Table of mean nearest-neighbour distance, band gap, minimum optical phonon frequency and density: crystals that contain zinc

We calculated the mean nearest-neighbour distance, band gap, minimum optical phonon frequency and density of 16 crystals that contain zinc with HSE06, using the unnamed plane-wave code. The results are collected in the table.

| crystal | structure | mean nearest-neighbour distance (Å) | band gap (eV) | min. optical phonon at Γ (cm⁻¹) | density (g/cm³) |
|---|---|---|---|---|---|
| ZnWN2 | P6_3/mmc | 2.127 | 0.9 | 56.41 | 11.79 |
| Zn2Ni6C | Fm-3m | 2.004 | 0.0 | 125.99 | 8.66 |
| ZnAu2SiSe2S2 | C2 | 2.290 | 1.5 | 39.81 | 6.53 |
| V2Zn5Al | C222 | 2.701 | 0.0 | 73.52 | 6.25 |
| Ca2ZnWO6 | I4/m | 2.019 | 4.7 | −141.14 | 6.01 |
| BaZn2Ni | R3m | 2.658 | 0.0 | 39.73 | 5.86 |
| ZnO | wurtzite | 1.977 | 2.5 | 99.18 | 5.66 |
| ZnGeSb2 | I-42d | 2.648 | 0.5 | 54.82 | 5.53 |
| ZnAg2SiSe2S2 | C2 | 2.312 | 1.8 | 47.61 | 4.87 |
| ZnCdSi2As4 | I-4 | 2.412 | 1.7 | 63.88 | 4.85 |
| ZnCu2SiSe2S2 | C2 | 2.254 | 2.0 | 72.33 | 4.64 |
| ZnAl2Se4 | I-42m | 2.418 | 3.1 | 91.02 | 4.27 |
| ZnGeP2 | I-42d | 2.344 | 1.9 | 99.89 | 4.13 |
| ZnS | P6_3mc | 2.349 | 3.3 | 33.82 | 4.05 |
| ZnCu2SiS4 | Pmn2_1 | 2.205 | 2.7 | 64.74 | 3.95 |
| Li2ZnSiSe2S2 | C2 | 2.271 | 3.3 | 88.72 | 3.29 |

The highest minimum optical phonon frequency in the table belongs to Zn2Ni6C, at 125.99 cm⁻¹. The lowest belongs to Ca2ZnWO6, at −141.14 cm⁻¹. For this set of crystals, the minimum optical phonon frequency and the mean nearest-neighbour distance appear to vary independently of each other. Along ZnCu2SiSe2S2 72.33 cm⁻¹, ZnAg2SiSe2S2 47.61 cm⁻¹, ZnAu2SiSe2S2 39.81 cm⁻¹, where only one element moves down its group, the minimum optical phonon frequency falls step by step. By convention, imaginary phonon frequencies are listed in the table as negative numbers. Any such entry indicates that the structure, as built here, is not stable.